Electron affinity, ionisation energy and minimum direct gap for a set of films that contain gallium

The table lists electron affinity, ionisation energy and minimum direct gap for 11 films that contain gallium. All values were calculated with LDA in CP2K. All structures come from an earlier relaxation with PBEsol.

| crystal | crystal structure | film | electron affinity (eV) | ionisation energy (eV) | minimum direct gap (eV) |
|---|---|---|---|---|---|
| GaAl3N4(010) | Cm | 7.8 Å | 3.475 | 5.95 | 2.476 |
| GaInO3(0001) | R-3 | 9.4 Å | 5.066 | 6.86 | 1.813 |
| GaBSbN(11-20) | R3m | 3.5 Å | 3.612 | 5.06 | 1.613 |
| AlGa3As3P(11-20) | R3m | 7.9 Å | 4.215 | 5.22 | 1.480 |
| GaInSb2(11-20) | R3m | 4.5 Å | 3.988 | 4.98 | 1.289 |
| Ga4InAs5(11-20) | R3m | 8.1 Å | 4.050 | 5.01 | 1.102 |
| Ga4InSb2As3(010) | Cm | 8.4 Å | 4.050 | 4.86 | 0.977 |
| GaInSbAs(11-20) | P3m1 | 8.6 Å | 4.026 | 4.98 | 0.967 |
| AlGaInSb2P(110) | C222_1 | 5.7 Å | 3.920 | 4.57 | 0.857 |
| GaInSe2(100) | Pmn2_1 | 9.9 Å | 4.774 | 5.59 | 0.840 |
| VGaC2(11-20) | R3m | 9.8 Å | 4.176 | 4.71 | 0.683 |

Sorting by the minimum direct gap roughly sorts the crystals by the ionisation energy as well, in the same direction. GaInSb2(11-20) and GaInSe2(100) go against the tendency. The minimum direct gap is larger for GaInSb2(11-20), at 1.289 eV against 0.840 eV. Its ionisation energy is still lower, at 4.98 eV against 5.59 eV. Of all entries, GaAl3N4(010) has the largest minimum direct gap (2.476 eV). VGaC2(11-20) has the smallest (0.683 eV).